# Computed net spin moment per atom and density for crystals of three elements

Calculations with PBE in VASP 6.6.1 yield the net spin moment per atom and density of the 8 crystals of three elements in the table. The column of mean atomic mass is derived from the formula rather than calculated.

<table>
<tr><th>crystal</th><th>structure</th><th>net moment per atom (μB)</th><th>density (g/cm³)</th><th>mean atomic mass (u)</th></tr>
<tr><td>MnAlAu2</td><td>Heusler</td><td>0.975</td><td>12.1</td><td>118.97</td></tr>
<tr><td>Fe4PdRu</td><td>Cmme</td><td>1.891</td><td>9.2</td><td>71.81</td></tr>
<tr><td>NiSb2O4</td><td>P4_2/mbc</td><td>0.286</td><td>5.6</td><td>52.32</td></tr>
<tr><td>MnAgO2</td><td>P6_3/mmc</td><td>0.999</td><td>6.4</td><td>48.70</td></tr>
<tr><td>DyAlO3</td><td>R-3c</td><td>1.000</td><td>7.6</td><td>47.50</td></tr>
<tr><td>Zn5CuO6</td><td>Cm</td><td>0.083</td><td>5.5</td><td>40.54</td></tr>
<tr><td>LiCo3C</td><td>Pm-3m</td><td>0.405</td><td>6.3</td><td>39.15</td></tr>
<tr><td>TaV3O8</td><td>C2/m</td><td>0.333</td><td>6.0</td><td>38.48</td></tr>
</table>

As a tendency, crystals whose density is higher also have a larger net spin moment per atom. The tendency does not hold for MnAlAu2 and DyAlO3: the density of MnAlAu2 is higher (12.1 g/cm³ against 7.6 g/cm³), but its net spin moment per atom, 0.975 μB, is smaller than that of DyAlO3, 1.000 μB. The 5 crystals that contain oxygen have a mean density of 6.2 g/cm³, the others one of 9.2 g/cm³.